In the table I have put together the lattice parameter a and band gap of 8 crystals of space group Imm2 that contain arsenic. I calculated every value myself in VASP 6.6.1 at the LDA level.

| crystal | a (Å) | band gap (eV) |
|---|---|---|
| In3As2P | 4.22 | 0.00 |
| GaIn2As3 | 4.16 | 0.00 |
| TaNbAs2 | 3.41 | 0.00 |
| B3SbAs2 | 3.46 | 0.76 |
| In5SbAs2P2 | 4.28 | 0.00 |
| TaNbAsP | 3.34 | 0.00 |
| Al5SbAs2P2 | 4.00 | 0.83 |
| Nb2AsP | 3.34 | 0.00 |

Comparing the lattice parameter a with the band gap, I did not see a consistent pattern in these crystals.